We begin with a table of 11 films with (010) faces, giving the electron affinity, minimum direct gap and ionisation energy of each as calculated with optB88-vdW in the program SIESTA 5.4.2. It should be borne in mind that the atomic positions and cell shapes come from a prior relaxation with PBE.

| crystal | crystal structure | film | electron affinity (eV) | minimum direct gap (eV) | ionisation energy (eV) |
|---|---|---|---|---|---|
| Lu2In3N5(010) | Immm | 9.5 Å | 3.95 | 0.313 | 4.14 |
| Sc3InN4(010) | C2/m | 8.1 Å | 3.34 | 0.397 | 3.74 |
| BaGa2As2(010) | P2_1/c | 20.2 Å | 3.57 | 0.775 | 4.24 |
| Al2GaP3(010) | Cc | 11.7 Å | 4.34 | 1.677 | 5.59 |
| SiGe5(010) | Imm2 | 6.1 Å, H-capped | 3.63 | 1.694 | 4.89 |
| AlGaInP3(010) | Imm2 | 4.0 Å | 3.85 | 1.723 | 5.57 |
| Ta2O5(010) | Cmmm | 13.1 Å | 4.84 | 1.880 | 5.69 |
| ScAlGaN3(010) | Imm2 | 6.6 Å | 2.75 | 1.932 | 4.68 |
| MgZnO2(010) | Cm | 5.0 Å | 3.35 | 2.234 | 5.54 |
| TiO2(010) | Pbca | 9.3 Å | 5.34 | 2.612 | 7.95 |
| MgSiN2(010) | Pna2_1 | 13.0 Å | 2.52 | 3.277 | 5.58 |

- Crystals with a higher ionisation energy tend, on the whole, to have a larger minimum direct gap as well.
- This does not hold for every pair. Although the ionisation energy of Al2GaP3(010) (5.59 eV) is higher than that of ScAlGaN3(010) (4.68 eV), the minimum direct gap of Al2GaP3(010) is smaller: 1.677 eV against 1.932 eV.
- Looking down the minimum direct gap column, the values run from 0.313 eV for Lu2In3N5(010) up to 3.277 eV for MgSiN2(010).
- With ionisation energies of 5.69 eV and 5.58 eV, Ta2O5(010) and MgSiN2(010) are close in ionisation energy. Their minimum direct gaps, however, are 1.880 eV and 3.277 eV respectively.